## Calculated mean nearest-neighbour distance and formation energy for crystals of space group I-4m2

For 10 crystals of space group I-4m2 we computed the mean nearest-neighbour distance and formation energy with PET-OMat-S in UPET, and the results are collected in the table.

| crystal | mean nearest-neighbour distance (Å) | formation energy (eV/atom) |
|---|---|---|
| Zn2HgS3 | 2.4032 | −0.57 |
| TiVCoSi2 | 2.4154 | −0.18 |
| HfCoWSi2 | 2.4645 | −0.32 |
| Si2Sn | 2.5099 | 0.15 |
| SrScSi4 | 2.5478 | −0.29 |
| Ga3Sb2As | 2.6080 | −0.18 |
| SrGaCuP2 | 2.6135 | −0.56 |
| GaSb | 2.9063 | 0.03 |
| ScGeSbTe4 | 2.9612 | −0.40 |
| SnSb2Te4 | 3.0521 | −0.09 |

The highest formation energy belongs to Si2Sn (0.15 eV/atom), the lowest formation energy to Zn2HgS3 (−0.57 eV/atom). In this table the formation energy and the mean nearest-neighbour distance show no clear relation to each other.